**Table of band gap, mean nearest-neighbour distance, maximum zone-centre phonon frequency without LO shift and minimum optical phonon frequency for crystals of space group Pnnm**

The table lists band gap, mean nearest-neighbour distance, maximum zone-centre phonon frequency without LO shift and minimum optical phonon frequency for 6 crystals of space group Pnnm. All values are calculated with r2SCAN in VASP 6.6.1.

| crystal | band gap (eV) | mean nearest-neighbour distance (Å) | max. phonon at Γ, no LO shift (cm⁻¹) | min. optical phonon at Γ (cm⁻¹) |
|---|---|---|---|---|
| SrCl2 | 6.1 | 2.90 | 230.72 | 45 |
| RuSb2 | 0.2 | 2.64 | 243.83 | 93 |
| CaCl2 | 6.1 | 2.75 | 250.91 | 47 |
| MgCl2 | 5.8 | 2.48 | 320.15 | 59 |
| FeS2 | 1.3 | 2.21 | 456.91 | 212 |
| PtO2 | 0.8 | 2.01 | 709.42 | 176 |

Band gap tends to fall as minimum optical phonon frequency rises in this table. An exception is FeS2: its minimum optical phonon frequency is higher than that of RuSb2 (212 cm⁻¹ against 93 cm⁻¹), yet its band gap is larger (1.3 eV against 0.2 eV).